## Table of volume per atom and density for crystals of space group I4/mmm

The data cover 8 crystals of space group I4/mmm. Their volume per atom and density were computed in VASP 6.6.1 at the r2SCAN level. The mean atomic mass is not a result of the calculations. It follows from the formula.

```
crystal      volume per atom (Å³)  density (g/cm³)  mean atomic mass (u)
Al                           15.9             2.82                    27
ZrTi2N3                      10.5             6.02                    38
Zr2GeO6                      10.4             6.21                    39
Al2Ru                        13.7             6.25                    52
AlSe                         20.1             4.38                    53
Y2TeO2                       19.2             5.84                    67
Mg3Pb2As2O2                  18.5             6.68                    74
Cd4Sb2O                      23.0             7.33                   101
```

The largest value of the volume per atom is 23.0 Å³, for Cd4Sb2O. The smallest is 10.4 Å³, for Zr2GeO6. Crystals with a larger volume per atom mostly have a higher mean atomic mass as well. This is a tendency, and exceptions occur. Al and Zr2GeO6 form an exception. The volume per atom of Al is 15.9 Å³, against 10.4 Å³ for Zr2GeO6. The mean atomic mass of Al is 27 u, which is lower than the 39 u of Zr2GeO6.